Crystals of four elements: minimum optical phonon frequency and Young's modulus

The table lists the minimum optical phonon frequency and Young's modulus of 10 crystals of four elements, as calculated with PBEsol in VASP.

| crystal | structure | min. optical phonon at Γ (cm⁻¹) | Young's modulus (GPa) |
|---|---|---|---|
| YSc2InN4 | C2/m | 117.10 | 302.33 |
| Hf2NiPtGe2 | R3m | 87.09 | 191.30 |
| GaInBP3 | Imm2 | 66.41 | 132.93 |
| Ga2CuPS2 | I-4m2 | 76.88 | 106.69 |
| Zn5TeSeS3 | R3m | 34.95 | 78.41 |
| BaGaSnH | P3m1 | 95.57 | 77.60 |
| Tl2BiSbSe4 | C2/m | 39.36 | 59.69 |
| MgCd2SeS2 | P3m1 | 34.29 | 45.35 |
| Zn2CdHg2Te5 | Imm2 | 18.57 | 44.98 |
| Na2Ag2TeSe | P4mm | 46.50 | 40.19 |

The minimum optical phonon frequency mostly increases along with the Young's modulus. GaInBP3 does not follow this tendency. Compared with BaGaSnH, it has the higher Young's modulus (132.93 GPa against 77.60 GPa), but the lower minimum optical phonon frequency (66.41 cm⁻¹ against 95.57 cm⁻¹). In addition, Zn5TeSeS3 deviates from the tendency when compared with Na2Ag2TeSe. Its Young's modulus is higher (78.41 GPa compared with 40.19 GPa), whereas its minimum optical phonon frequency is lower than that of Na2Ag2TeSe (34.95 cm⁻¹ compared with 46.50 cm⁻¹). The Young's modulus ranges from 40.19 GPa for Na2Ag2TeSe to 302.33 GPa for YSc2InN4. The mean Young's modulus is 55.91 GPa for the 4 crystals that contain selenium and 142.64 GPa for all others in the table.